We calculated the densities of 21 crystals that contain tin with PBEsol, running the calculations in VASP. The table gathers the results. The mean atomic mass is listed for convenience. It is taken from the formula, not from the calculations.

| crystal | structure | mean atomic mass (u) | density (g/cm³) |
|---|---|---|---|
| Li2SnF6 | P-31m | 27.40 | 4.2 |
| Si2SnS3O3 | P1 | 35.45 | 3.1 |
| SrTi2SnO6 | Fm-3m | 39.81 | 5.6 |
| Zn3SnO4 | P3m1 | 47.36 | 5.9 |
| SrSn6N8 | Imm2 | 60.80 | 5.5 |
| GeSn3C2 | I-4m2 | 75.46 | 6.4 |
| Ca3Y3Sn2 | Pmmm | 78.05 | 4.6 |
| LuNi4Sn | F-43m | 88.08 | 10.7 |
| ZnSnTeSe | Pm | 97.67 | 5.8 |
| Sn5TeSe4 | I-4m2 | 103.70 | 6.1 |
| CoRuSn4 | P4/mmm | 105.81 | 8.8 |
| Zn2SnPbSb2As2 | Ama2 | 106.25 | 6.2 |
| CoCu2AuSn4 | P2/m | 107.23 | 9.5 |
| MgSn2Pb3Se6 | P3m1 | 113.10 | 7.1 |
| HfCuSn | P6_3/mmc | 120.25 | 11.3 |
| Cd4SnTe5 | R-3m | 120.63 | 7.2 |
| CdSnTe2 | P4/mmm | 121.58 | 7.0 |
| InCo3Au3Sn | Pmm2 | 125.15 | 12.3 |
| InAgAuSn | P3m1 | 134.59 | 10.1 |
| ScPt2Sn | Heusler | 138.46 | 13.2 |
| InAuPtSn | P3m1 | 156.40 | 12.4 |

Sort the rows by density and the mean atomic mass mostly climbs along with it, so a higher density usually means a higher mean atomic mass. The trend breaks for LuNi4Sn and CdSnTe2: LuNi4Sn has a higher density (10.7 g/cm³, against 7.0 g/cm³ for CdSnTe2), but the mean atomic mass of LuNi4Sn is lower, at 88.08 u against 121.58 u. The lower density of CdSnTe2 comes from how much room its atoms need. The volume per atom is 28.890 Å³ for CdSnTe2 against 13.643 Å³ for LuNi4Sn, and this outweighs the heavier atoms of CdSnTe2. Judging by density alone, you might expect the trend to hold for Zn3SnO4 and Ca3Y3Sn2, since Zn3SnO4 has the higher density (5.9 g/cm³ against 4.6 g/cm³). It does not hold here either: the mean atomic mass of Zn3SnO4, 47.36 u, is lower than the 78.05 u found for Ca3Y3Sn2. It may seem odd that Ca3Y3Sn2 is less dense than Zn3SnO4 even though its atoms are heavier. The reason is that they take up more room, with a volume per atom of 28.390 Å³ against 13.227 Å³. Of all the crystals listed, ScPt2Sn has the highest density and Si2SnS3O3 the lowest density, with 13.2 g/cm³ and 3.1 g/cm³.